Table of densities of states near the Fermi level for crystals of space group P-6m2

For 6 crystals of space group P-6m2, we report the densities of states near the Fermi level as obtained from calculations with rev-vdW-DF2, run in CP2K 2026.2. Structural relaxation was done in a separate, earlier step with r2SCAN+D3(BJ), and the values here were computed on the resulting structures. The mean atomic mass is included for reference and comes from the formula, not from the calculations.

```json
[
  {"crystal": "NbWS4", "mean atomic mass (u)": 67, "DOS within 0.2 eV of the Fermi level (states/eV per atom)": 0.45},
  {"crystal": "HfWS4", "mean atomic mass (u)": 82, "DOS within 0.2 eV of the Fermi level (states/eV per atom)": 0.21},
  {"crystal": "ReWS4", "mean atomic mass (u)": 83, "DOS within 0.2 eV of the Fermi level (states/eV per atom)": 0.61},
  {"crystal": "TaMoSe2S2", "mean atomic mass (u)": 83, "DOS within 0.2 eV of the Fermi level (states/eV per atom)": 0.49},
  {"crystal": "TaWTe2Se2", "mean atomic mass (u)": 130, "DOS within 0.2 eV of the Fermi level (states/eV per atom)": 0.70},
  {"crystal": "ReWTe2Se2", "mean atomic mass (u)": 131, "DOS within 0.2 eV of the Fermi level (states/eV per atom)": 0.50}
]
```

The density of states near the Fermi level is highest for TaWTe2Se2, with 0.70 states/eV per atom, and lowest for HfWS4, with 0.21 states/eV per atom. As a rule, though not without exceptions, the crystals whose mean atomic mass is higher are also those whose density of states near the Fermi level is higher. Set against NbWS4, HfWS4 breaks the pattern: with 82 u its mean atomic mass is higher than the 67 u of NbWS4, but with 0.21 states/eV per atom its density of states near the Fermi level is lower than the 0.45 states/eV per atom of NbWS4. Averaged over the 3 crystals that contain selenium, the density of states near the Fermi level is 0.56 states/eV per atom. For the remaining crystals the mean is 0.42 states/eV per atom.